# Computed change in volume per atom, substitution energy and distance to the site's neighbours across sulfur-doped crystals that contain nitrogen

For 6 sulfur-doped crystals that contain nitrogen, the change in volume per atom, substitution energy and distance to the site's neighbours were calculated with PBE using the unnamed code. The results are given below.

<table>
<tr><th>crystal</th><th>crystal structure</th><th>defect</th><th>change in volume (%)</th><th>substitution energy (eV)</th><th>mean distance to neighbours (Å)</th></tr>
<tr><td>BaSrCa2N2Cl2</td><td>R3m</td><td>S-doped, cell of 32 atoms</td><td>-0.29</td><td>1.511</td><td>2.945</td></tr>
<tr><td>BN</td><td>wurtzite</td><td>S-doped, cell of 72 atoms</td><td>2.15</td><td>8.471</td><td>1.796</td></tr>
<tr><td>AlN</td><td>zinc blende</td><td>S-doped, cell of 54 atoms</td><td>2.30</td><td>3.302</td><td>2.220</td></tr>
<tr><td>Hf2Ti4C3N3</td><td>C2</td><td>S-doped, cell of 36 atoms</td><td>2.92</td><td>1.861</td><td>2.400</td></tr>
<tr><td>In4As2PN</td><td>Cm</td><td>S-doped, cell of 32 atoms</td><td>3.53</td><td>-2.314</td><td>2.723</td></tr>
<tr><td>ScInN2</td><td>P4/mmm</td><td>S-doped, cell of 32 atoms</td><td>3.82</td><td>0.696</td><td>2.513</td></tr>
</table>

The substitution energy ranges from -2.314 eV for S-doped In4As2PN to 8.471 eV for S-doped BN. As a rule, though with exceptions, the crystals with a higher substitution energy have a smaller distance to the site's neighbours. S-doped BaSrCa2N2Cl2 and S-doped In4As2PN run against this tendency: S-doped BaSrCa2N2Cl2 has the higher substitution energy (1.511 eV against -2.314 eV), yet its distance to the site's neighbours is larger (2.945 Å against 2.723 Å). The defects considered are neutral. Their energies are given relative to the pure elements as the source and sink of atoms.